Computed elastic constant C33, mean nearest-neighbour distance and elastic constant C12 across crystals of space group P4/mmm

This table covers 7 crystals of space group P4/mmm. Their elastic constant C33, mean nearest-neighbour distance and elastic constant C12 come from LDA calculations run in VASP 6.6.1.

```
crystal	C33 (GPa)	mean nearest-neighbour distance (Å)	C12 (GPa)
Fe2CoNi	377.5	2.40	32
NaInO	259.9	2.24	35
Mg3ZnSe4	138.3	2.65	43
K2TaNbS6	191.8	2.58	43
ZnHg	156.8	2.78	70
MnZn2Ni	185.6	2.48	73
BaNbSO2	253.6	2.30	153
```

- Where the mean nearest-neighbour distance is larger, the elastic constant C33 is usually lower.
- Compare Fe2CoNi with NaInO: the mean nearest-neighbour distance is 2.40 Å against 2.24 Å, while the elastic constant C33 is 377.5 GPa against 259.9 GPa, so Fe2CoNi has the higher elastic constant C33 despite the larger mean nearest-neighbour distance.
- At 2.78 Å, the mean nearest-neighbour distance of ZnHg is the largest in the set, and at 2.24 Å, that of NaInO is the smallest.